## Computed Young's modulus, density and lattice parameter a, crystals of the CsCl type

The table below lists the Young's modulus, density and lattice parameter a of 11 crystals of the CsCl type, which I calculated with PBE in Quantum ESPRESSO.

| crystal | Young's modulus (GPa) | density (g/cm³) | a (Å) |
|---|---|---|---|
| HfRu | 252.15 | 13.55 | 3.2482 |
| FeRh | 207.98 | 9.68 | 3.0084 |
| BePd | 173.87 | 8.45 | 2.8304 |
| ZnCu | 90.50 | 8.26 | 2.9593 |
| YAu | 86.91 | 10.15 | 3.6031 |
| LiPd | 79.60 | 7.04 | 2.9906 |
| NbV | 62.65 | 7.52 | 3.1669 |
| CaHg | 50.86 | 7.30 | 3.7969 |
| LaHg | 42.99 | 9.40 | 3.9144 |
| SrHg | 38.25 | 7.45 | 4.0049 |
| BaHg | 32.70 | 7.54 | 4.2057 |

As a rule in this table, a larger lattice parameter a goes together with a lower Young's modulus. One pair that does not fit is HfRu (lattice parameter a 3.2482 Å, Young's modulus 252.15 GPa) and ZnCu (lattice parameter a 2.9593 Å, Young's modulus 90.50 GPa). The lattice parameter a of HfRu is larger, and still its Young's modulus is higher. Likewise, YAu does not follow the trend when set against NbV: with 3.6031 Å its lattice parameter a is larger than the 3.1669 Å of NbV, and still its Young's modulus is higher (86.91 GPa vs. 62.65 GPa). Of all entries, HfRu comes out with the highest Young's modulus (252.15 GPa). The lowest Young's modulus is that of BaHg, at 32.70 GPa. Similar lattice parameter a does not mean similar Young's modulus here: FeRh (3.0084 Å, 207.98 GPa) and ZnCu (2.9593 Å, 90.50 GPa). Down one group, with everything else fixed, the Young's modulus goes down step by step: CaHg 50.86 GPa, SrHg 38.25 GPa, BaHg 32.70 GPa.